**Mean nearest-neighbour distance, formation energy and Young's modulus of crystals of two elements**

Using WC in SIESTA, mean nearest-neighbour distance, formation energy and Young's modulus were calculated for 14 crystals of two elements, and the table gives the results.

| crystal | mean nearest-neighbour distance (Å) | formation energy (eV/atom) | Young's modulus (GPa) |
|---|---|---|---|
| Li2Lu (cubic Laves) | 3.00 | 0.155 | 37.34 |
| Li2La (cubic Laves) | 3.16 | 0.113 | 19.00 |
| Li3Cu (Cu3Au type) | 2.75 | 0.084 | 34.12 |
| Pt3Ru (Cu3Au type) | 2.75 | 0.064 | 315.05 |
| CuSn4 (Ccce) | 2.78 | 0.007 | 50.96 |
| Pd3Pt (Cu3Au type) | 2.75 | -0.020 | 162.59 |
| PdPt3 (Cu3Au type) | 2.76 | -0.024 | 177.71 |
| GeTe (NiAs type) | 3.01 | -0.051 | 78.44 |
| SiC (P6_3mc) | 1.90 | -0.259 | 438.29 |
| ZrAs (P6_3/mmc) | 2.69 | -1.232 | 181.99 |
| SnO2 (rutile) | 2.09 | -1.704 | 199.39 |
| CsBr (P6_3/mmc) | 3.50 | -2.067 | 6.60 |
| CsBr (rock salt) | 3.59 | -2.134 | 17.06 |
| BeO (zinc blende) | 1.65 | -2.811 | 397.31 |

A tendency is clear: where the mean nearest-neighbour distance is larger, the Young's modulus is mostly lower. GeTe runs against this: its mean nearest-neighbour distance is larger than that of Li3Cu (3.01 Å against 2.75 Å), yet its Young's modulus, 78.44 GPa, is higher than the 34.12 GPa of Li3Cu. Taking the 3 crystals that contain lithium as one group, their mean Young's modulus is 30.15 GPa, against 184.13 GPa for the rest.